The volume per atom, shear modulus, elastic constant C12 and Poisson's ratio of crystals of four elements

Calculations with MACE-MPA-0 in MACE 0.3.16 yield the volume per atom, shear modulus, elastic constant C12 and Poisson's ratio for 8 crystals of four elements. These values make up the table.

| crystal | volume per atom (Å³) | shear modulus (GPa) | C12 (GPa) | Poisson's ratio |
|---|---|---|---|---|
| HfNb2CN2 (P3m1) | 11.327 | 125 | 214.59 | 0.322 |
| La2NiSiO6 (P4/mmm) | 11.357 | 108 | 115.48 | 0.260 |
| K2TaRuO6 (Fm-3m) | 12.668 | 86 | 87.66 | 0.280 |
| Ba2Zr3PbO9 (P4/mmm) | 15.253 | 79 | 90.31 | 0.280 |
| LuScGa2O6 (P-3m1) | 11.742 | 79 | 122.60 | 0.297 |
| YSc2AlO6 (P-6m2) | 12.646 | 47 | 161.73 | 0.351 |
| Ga2CuAuO4 (P-6m2) | 12.078 | 46 | 72.93 | 0.339 |
| Na4ZnAsP (R3m) | 25.976 | 13 | 18.27 | 0.301 |

At 25.976 Å³, the volume per atom of Na4ZnAsP is the largest in the table. At the other end stands HfNb2CN2, with 11.327 Å³. Where the volume per atom is larger, the elastic constant C12 is usually lower. Compare Ba2Zr3PbO9 with Ga2CuAuO4. The volume per atom is 15.253 Å³ for Ba2Zr3PbO9 and 12.078 Å³ for Ga2CuAuO4. The elastic constant C12, however, is 90.31 GPa for Ba2Zr3PbO9 and 72.93 GPa for Ga2CuAuO4, so it is higher for Ba2Zr3PbO9. The comparison of YSc2AlO6 and La2NiSiO6 likewise runs against the tendency. YSc2AlO6 has a volume per atom of 12.646 Å³, which is larger than the 11.357 Å³ of La2NiSiO6. Its elastic constant C12 of 161.73 GPa is nevertheless higher than the 115.48 GPa of La2NiSiO6. HfNb2CN2 and La2NiSiO6 have nearly the same volume per atom, 11.327 Å³ and 11.357 Å³. Their elastic constants C12 differ clearly, at 214.59 GPa and 115.48 GPa.